Computed surface energy and work function for films with (001) faces

For 16 films with (001) faces, the surface energy and work function were calculated with PBEsol using GPAW, and the results are collected in the table below.

| crystal | crystal structure | film | surface energy (J/m²) | work function (eV) |
|---|---|---|---|---|
| LuS(001) | rock salt | 15.9 Å | 0.67 | 2.51 |
| Hf2Ag(001) | I4/mmm | 11.8 Å | 2.98 | 3.92 |
| CoSbS(001) | Pbca | 5.8 Å | 1.18 | 4.51 |
| Fe2As(001) | P4/nmm | 5.8 Å | 1.00 | 4.25 |
| CoRuSi2(001) | P2_1 | 9.1 Å | 2.08 | 4.57 |
| Ti4ZnAs4Se(001) | I4/mmm | 7.6 Å | 0.75 | 4.15 |
| CaBi2(001) | Cmcm | 9.0 Å | 0.58 | 3.62 |
| CoPdGe2(001) | P2_1 | 4.9 Å | 0.95 | 4.68 |
| Ni4Pd(001) | C2/m | 10.6 Å | 2.80 | 4.76 |
| IrW(001) | Pmma | 14.4 Å | 2.86 | 5.23 |
| K(001) | bcc | 10.4 Å | 0.13 | 2.28 |
| NiGe(001) | Pnma | 8.6 Å | 1.69 | 4.56 |
| W2C(001) | Pbcn | 7.8 Å | 3.78 | 4.05 |
| PdSeS(001) | P2_1/c | 8.7 Å | 0.61 | 4.83 |
| Fe(001) | bcc | 11.2 Å | 3.04 | 4.03 |
| PdPtTe4(001) | P2_1/c | 10.0 Å | 0.44 | 4.53 |

The surface energy ranges from 0.13 J/m² for K(001) to 3.78 J/m² for W2C(001). Within this table, the work function and the surface energy show no clear relation to each other.